### Crystals that contain oxygen, calculated band gap and effective hole mass

We calculated band gap and effective hole mass for 6 crystals that contain oxygen with TPSS. VASP was used for all runs. The results are listed below. The geometries used here come from a prior r2SCAN relaxation.

```json
[
  {"crystal": "TiAl2PbO6", "structure": "R32", "band gap (eV)": 0.8, "hole mass (mₑ)": 1.579},
  {"crystal": "Ba2HfTiO6", "structure": "P4/mmm", "band gap (eV)": 1.9, "hole mass (mₑ)": 1.215},
  {"crystal": "HfTiPb2O6", "structure": "P4mm", "band gap (eV)": 2.5, "hole mass (mₑ)": 0.521},
  {"crystal": "ZrHfTi2O8", "structure": "P2", "band gap (eV)": 2.8, "hole mass (mₑ)": 1.683},
  {"crystal": "ZrHfGe2O8", "structure": "P2", "band gap (eV)": 3.3, "hole mass (mₑ)": 1.587},
  {"crystal": "Mg4SiGeO8", "structure": "P3m1", "band gap (eV)": 4.2, "hole mass (mₑ)": 3.688}
]
```

The largest band gap is found for Mg4SiGeO8, with 4.2 eV. The smallest is found for TiAl2PbO6, with 0.8 eV. In most cases, the crystal with the larger effective hole mass also has the larger band gap. An exception: TiAl2PbO6 has a larger effective hole mass than HfTiPb2O6 (1.579 mₑ against 0.521 mₑ), yet its band gap of 0.8 eV is smaller than the 2.5 eV of HfTiPb2O6. The effective hole mass is 1.579 mₑ for TiAl2PbO6 and 1.587 mₑ for ZrHfGe2O8, almost equal. The band gap, however, is 0.8 eV and 3.3 eV.